The table collects the calculated density, minimum optical phonon frequency and maximum zone-centre phonon frequency without LO shift of 8 crystals of space group P4mm, obtained with PET-OMAD-S as implemented in UPET. Unlike the other quantities, the mean atomic mass was not calculated but derived from the formula.

| crystal | density (g/cm³) | min. optical phonon at Γ (cm⁻¹) | max. phonon at Γ, no LO shift (cm⁻¹) | mean atomic mass (u) |
|---|---|---|---|---|
| MoTeO6 | 4.637 | -156.7 | 918.9 | 39.94 |
| CrReO6 | 5.482 | -69.0 | 929.2 | 41.77 |
| BaTiAg2Sb4 | 7.443 | 33.3 | 198.7 | 111.00 |
| Zn2PbAsP | 6.436 | 33.5 | 227.0 | 88.77 |
| BaHfAg2Sb4 | 8.402 | 40.7 | 153.2 | 127.33 |
| BaZrAg2Sb4 | 7.653 | 45.6 | 162.4 | 116.42 |
| Sr2H2BrCl | 4.073 | 88.2 | 944.6 | 48.77 |
| TiCuIrW | 14.181 | 155.3 | 277.8 | 121.87 |

An inverse relation between maximum zone-centre phonon frequency without LO shift and mean atomic mass is seen: the crystals with a higher maximum zone-centre phonon frequency without LO shift mostly show a lower mean atomic mass. One deviation is seen for Sr2H2BrCl compared with MoTeO6: the maximum zone-centre phonon frequency without LO shift is higher for Sr2H2BrCl (944.6 cm⁻¹) than for MoTeO6 (918.9 cm⁻¹), whereas the mean atomic mass of Sr2H2BrCl (48.77 u) is higher than that of MoTeO6 (39.94 u). When the table is divided into the 3 crystals that contain barium and the others, mean maximum zone-centre phonon frequencies without LO shift of 171.4 cm⁻¹ and 659.5 cm⁻¹ are found, respectively. Along the series BaTiAg2Sb4 198.7 cm⁻¹, BaZrAg2Sb4 162.4 cm⁻¹, BaHfAg2Sb4 153.2 cm⁻¹, in which one element is replaced by the next member of its group, the maximum zone-centre phonon frequency without LO shift falls at each step. The highest maximum zone-centre phonon frequency without LO shift in the table is found for Sr2H2BrCl (944.6 cm⁻¹), and the lowest maximum zone-centre phonon frequency without LO shift for BaHfAg2Sb4 (153.2 cm⁻¹). Where a negative frequency appears in the table, an imaginary mode is indicated, and the structure cannot be regarded as stable in this form. Whether all of these crystals can be made is not shown by calculations of this kind, and several exist only on paper.